The density, band gap and mean nearest-neighbour distance shown here for 15 crystals of three elements were obtained by calculation, with LAK as the method and VASP as the program. The mean atomic mass comes straight from the formula and is not an outcome of the calculations.

| crystal | mean atomic mass (u) | density (g/cm³) | band gap (eV) | mean nearest-neighbour distance (Å) |
|---|---|---|---|---|
| VW2N3 (R32) | 76.8 | 12.97 | 0.00 | 2.1493 |
| TiInNi2 (Heusler) | 70.0 | 7.91 | 0.00 | 2.6726 |
| TiAlNi2 (Heusler) | 48.1 | 6.16 | 0.00 | 2.5632 |
| Al8Pt3Ru5 (Pm-3m) | 81.7 | 9.87 | 0.00 | 2.5828 |
| Mg4SiPb (P4/mmm) | 55.4 | 3.81 | 0.00 | 2.8261 |
| TaNbRu2 (P4/mmm) | 119.0 | 11.88 | 0.00 | 2.7471 |
| Zr2NbO6 (Immm) | 41.3 | 6.13 | 0.00 | 2.2097 |
| Sc2TeO2 (I4/mmm) | 49.9 | 4.93 | 0.34 | 2.3604 |
| LuSiO (R-3m) | 73.0 | 7.30 | 1.07 | 2.2768 |
| GaAgO2 (R-3m) | 52.4 | 6.93 | 1.18 | 2.0500 |
| Li2PdO2 (Immm) | 30.5 | 4.72 | 1.67 | 1.9723 |
| CeSnO4 (R-3m) | 53.8 | 7.18 | 1.80 | 2.2339 |
| Ga4InP5 (I-4m2) | 54.9 | 4.13 | 2.09 | 2.4139 |
| MgGeN2 (I-42d) | 31.2 | 4.32 | 3.37 | 1.9422 |
| ZrSiO4 (F-43m) | 30.6 | 2.16 | 4.93 | 1.6756 |

If we compare the mean nearest-neighbour distance with the band gap, the one generally rises as the other falls, though not in every case. One exception is Ga4InP5 compared with VW2N3. Although the mean nearest-neighbour distance of Ga4InP5 is larger, at 2.4139 Å against 2.1493 Å, its band gap of 2.09 eV is larger than the 0.00 eV of VW2N3.